# Crystals that contain rhodium compared by net spin moment per atom and density of states near the Fermi level

Calculations with SCAN, run in VASP 6.6.1, supplied the net spin moment per atom and density of states near the Fermi level of the 7 crystals that contain rhodium collected in the table below. Before these calculations, the crystal structures had been relaxed with a different method, PBE. One column stands apart: the mean atomic mass is read off the formula, not obtained from the calculations.

| crystal | structure | net moment per atom (μB) | mean atomic mass (u) | DOS within 0.2 eV of the Fermi level (states/eV per atom) |
|---|---|---|---|---|
| Fe5NiRh4 | P4/m | 2.11 | 74.96 | 0.86 |
| Fe5CoRh4 | P4/m | 2.21 | 74.98 | 0.79 |
| Fe5CuRh4 | P4/m | 2.02 | 75.44 | 0.78 |
| Fe5Rh4Ir | P4/m | 2.20 | 88.31 | 0.81 |
| Co2PtRh | R-3m | 1.23 | 103.96 | 1.07 |
| MnRhBiAs | P3m1 | 1.07 | 110.44 | 0.34 |
| FeRhBiAs | P3m1 | 0.72 | 110.66 | 0.69 |

As a rule, crystals with a larger net spin moment per atom here have a lower mean atomic mass, though the pattern is not without exceptions. Fe5CoRh4 and Fe5NiRh4 go against the tendency: Fe5CoRh4 has the larger net spin moment per atom of the two (2.21 μB against 2.11 μB), while its mean atomic mass is higher (74.98 u against 74.96 u).